**Data for crystals of four elements: band gap and effective electron mass**

Listed below are 12 crystals of four elements with their band gap and effective electron mass. All values were computed with r2SCAN+rVV10 using VASP. Structures: relaxed with PBEsol prior to these calculations.

| crystal | band gap (eV) | electron mass (mₑ) |
|---|---|---|
| Lu2ScAlO6 (I4/m) | 4.12 | 0.9 |
| ZrHf2GeO8 (Amm2) | 3.15 | 0.7 |
| Hf2TiSiO8 (Imm2) | 2.71 | 1.5 |
| Li2La2Ti3O10 (I4/mmm) | 2.52 | 0.6 |
| NaTi2BiO6 (P4/mmm) | 2.39 | 0.7 |
| Sc2ZnGeO6 (I4/m) | 2.15 | 1.6 |
| HfTiGe2O6 (Fm-3m) | 2.03 | 0.3 |
| LaLuMgS4 (I4mm) | 2.02 | 0.5 |
| CaZnAsF (P4/nmm) | 1.49 | 0.2 |
| GaInCdTe4 (I-4) | 1.40 | 0.1 |
| Ga6As3PN2 (P1) | 1.39 | 0.1 |
| BaHfBi2O6 (R32) | 0.90 | 0.6 |

For the 8 members that contain oxygen, the mean effective electron mass is 0.9 mₑ. For all other members it is 0.2 mₑ. The table shows a broad positive relation between band gap and effective electron mass: a larger band gap usually accompanies a larger effective electron mass. Counter to this, ZrHf2GeO8 combines a larger band gap than Sc2ZnGeO6 (3.15 eV against 2.15 eV) with a smaller effective electron mass (0.7 mₑ against 1.6 mₑ).